## Calculated values: density, minimum optical phonon frequency and volume per atom of crystals that contain carbon

Calculations with MACE-MPA-0, performed in MACE 0.3.16, provide the density, minimum optical phonon frequency and volume per atom of the 12 crystals that contain carbon shown below.

```
crystal      structure  density (g/cm³)  min. optical phonon at Γ (cm⁻¹)  volume per atom (Å³)
Ti4TaC5         I4/mmm            6.917                            123.8                  10.4
Ta2NbMoC4         Cmm2           10.950                            106.3                  11.4
LiNi3C           Pm-3m            6.113                            116.1                  10.6
Hf4Al2CO         P-3m1           10.282                             53.1                  16.1
HfWCN              R3m           14.584                             53.6                  11.1
Zr3Ti3C4          P3m1            5.393                            -43.2                  14.3
CuHgC2O6           R-3            5.719                             84.7                  11.2
Hf4Al3C6      P6_3/mmc            9.168                             31.6                  12.1
V2GeSnC2          P3m1            5.761                             60.8                  15.2
Ti2TaSiC2         P3m1            7.415                             63.7                  12.3
Si4Ge2Pb3C5         Cm            6.606                            -27.5                  16.9
HfTa3C4           C2/m           13.966                             99.0                  11.4
```

As a rule, though with some exceptions, the volume per atom is smaller for crystals whose minimum optical phonon frequency is higher. The tendency does not hold for V2GeSnC2 and Hf4Al3C6: V2GeSnC2 has the higher minimum optical phonon frequency of the two, 60.8 cm⁻¹ against 31.6 cm⁻¹, but its volume per atom, 15.2 Å³, is larger than that of Hf4Al3C6, 12.1 Å³. A mean minimum optical phonon frequency of 98.2 cm⁻¹ is found for the 4 crystals that contain tantalum, against 41.1 cm⁻¹ for all others in the table. By convention, imaginary phonon frequencies are listed in the table as negative numbers. A structure with such a frequency is not stable in this form.